# Crystals of three elements: Fermi velocity and density of states near the Fermi level

Calculated Fermi velocity and density of states near the Fermi level for 16 crystals of three elements follow. Method: LDA (VWN), program: FLEUR. Geometry came from a prior PBE+D3(BJ) relaxation. Mean atomic mass follows directly from composition and needs no calculation.

```
crystal         mean Fermi velocity (×10⁵ m/s)  DOS within 0.2 eV of the Fermi level (states/eV per atom)  mean atomic mass (u)
ZnSiN2 (P-6m2)                             5.1                                                        0.3                    30
GaCuO2 (P4mm)                              5.3                                                        0.3                    41
ZnSnN2 (P-6m2)                             2.8                                                        0.3                    53
CuSnO2 (I4mm)                              3.0                                                        0.6                    54
NbPBr (P3m1)                               3.0                                                        0.9                    68
NbSeS (R3m)                                2.3                                                        0.9                    68
VAsBr (P3m1)                               2.2                                                        1.1                    69
SnSeS (R3m)                                5.9                                                        0.3                    77
NbAsBr (P3m1)                              3.6                                                        0.7                    83
NbTeS (R3m)                                2.1                                                        1.0                    84
SnSbF (P-6m2)                              6.8                                                        0.5                    86
NbSbBr (P3m1)                              3.7                                                        0.7                    98
Zn2BiBr (P3m1)                             4.3                                                        0.2                   105
HgBiO2 (P4mm)                              1.6                                                        1.0                   110
HfTeS (P3m1)                               4.0                                                        0.2                   113
NbBiBr (P3m1)                              3.9                                                        0.7                   127
```

Of all entries, SnSbF shows the highest Fermi velocity (6.8 ×10⁵ m/s) and HgBiO2 the lowest (1.6 ×10⁵ m/s). Crystals with a higher Fermi velocity mostly have a lower density of states near the Fermi level. Compare SnSbF and HfTeS: Fermi velocity is 6.8 ×10⁵ m/s and 4.0 ×10⁵ m/s, density of states near the Fermi level is 0.5 states/eV per atom and 0.2 states/eV per atom. So SnSbF has the higher Fermi velocity but the higher density of states near the Fermi level. The same break in the trend shows for NbBiBr and ZnSnN2. The Fermi velocity of NbBiBr is higher, 3.9 ×10⁵ m/s against 2.8 ×10⁵ m/s, while its density of states near the Fermi level (0.7 states/eV per atom) is higher than that of ZnSnN2 (0.3 states/eV per atom). Down the group, Fermi velocity rises at each step: NbPBr 3.0 ×10⁵ m/s, NbAsBr 3.6 ×10⁵ m/s, NbSbBr 3.7 ×10⁵ m/s, NbBiBr 3.9 ×10⁵ m/s.